**Crystals of space group R3m: effective hole mass, formation energy and mean nearest-neighbour distance**

Calculations with r2SCAN in VASP 6.6.1 supplied the effective hole mass, formation energy and mean nearest-neighbour distance for the 7 crystals of space group R3m listed here.

| crystal | hole mass (mₑ) | formation energy (eV/atom) | mean nearest-neighbour distance (Å) |
|---|---|---|---|
| B5SbAs4 | 0.3 | 0.03 | 2.0818 |
| Mg4Zn3O7 | 1.3 | −2.40 | 2.1075 |
| Al4Cd2S7O | 0.8 | −1.25 | 2.2952 |
| AlIn4As3P2 | 0.1 | −0.42 | 2.5380 |
| Na2Zr3Cl8 | 2.8 | −1.90 | 2.6348 |
| Zn4PbTe4Se | 0.3 | −0.51 | 2.6392 |
| LiAsSe2 | 0.5 | −0.54 | 2.7233 |

Crystals with a higher formation energy tend, on the whole, to have a smaller effective hole mass. The tendency does not hold everywhere. For B5SbAs4, the formation energy is 0.03 eV/atom, above the −0.42 eV/atom of AlIn4As3P2, but the effective hole mass of B5SbAs4, 0.3 mₑ, is larger than that of AlIn4As3P2, 0.1 mₑ. The effective hole mass ranges from 0.1 mₑ for AlIn4As3P2 to 2.8 mₑ for Na2Zr3Cl8.

Not every crystal in this list is known to be obtainable, and calculations of this sort cannot decide the question. A few exist only on paper.